Minimum direct gaps of crystals of space group P-6m2

Consider the 9 crystals of space group P-6m2 in the table below, whose minimum direct gaps have been obtained from r2SCAN+D4 calculations run in VASP. The calculations were done on structures relaxed beforehand with a separate method, PBE. Only the mean atomic mass does not stem from the calculations, since the formula already determines it.

| crystal | mean atomic mass (u) | minimum direct gap (eV) |
|---|---|---|
| Ba3Se2S | 100.33 | 2.582 |
| Sr3Se2S | 75.48 | 3.036 |
| La4N2O3 | 70.18 | 0.370 |
| GaInBi2O6 | 69.85 | 2.265 |
| Lu2GaInO6 | 63.05 | 2.915 |
| Ca3Se2S | 51.71 | 3.091 |
| Mg3Se2S | 43.82 | 2.580 |
| AlGaIn2O6 | 42.23 | 2.533 |
| Al2GaInO6 | 33.45 | 2.440 |

Of all the crystals in the table, Ca3Se2S has the largest minimum direct gap, 3.091 eV, and La4N2O3 the smallest, 0.370 eV. The minimum direct gap does not follow the mean atomic mass in any obvious way here. Averaging the minimum direct gap over the 4 crystals that contain sulfur gives 2.822 eV, compared with 2.105 eV for the rest.